## Results for crystals that contain chromium: maximum zone-centre phonon frequency without LO shift and density of states near the Fermi level

Calculations with PBE in the unnamed code provide the maximum zone-centre phonon frequency without LO shift and density of states near the Fermi level of 7 crystals that contain chromium, which are set out in the table below.

```
crystal           max. phonon at Γ, no LO shift (cm⁻¹)  DOS within 0.2 eV of the Fermi level (states/eV per atom)
Ti4CrFe2Ni (R3m)                                   280                                                       0.72
NbCrN (P4/nmm)                                     559                                                       0.38
Nb2CrWN2 (P4mm)                                    573                                                       0.33
ZrCrN2 (P-3m1)                                     551                                                       0.32
CrN (WC type)                                      574                                                       0.71
TaCrC2 (P4/mmm)                                    638                                                       0.52
CrSb (NiAs type)                                   267                                                       0.56
```

The highest maximum zone-centre phonon frequency without LO shift in the table is found for TaCrC2, namely 638 cm⁻¹, and the lowest for CrSb, namely 267 cm⁻¹. The maximum zone-centre phonon frequency without LO shift offers little guidance as to the density of states near the Fermi level here, since the two show no clear connection across the table.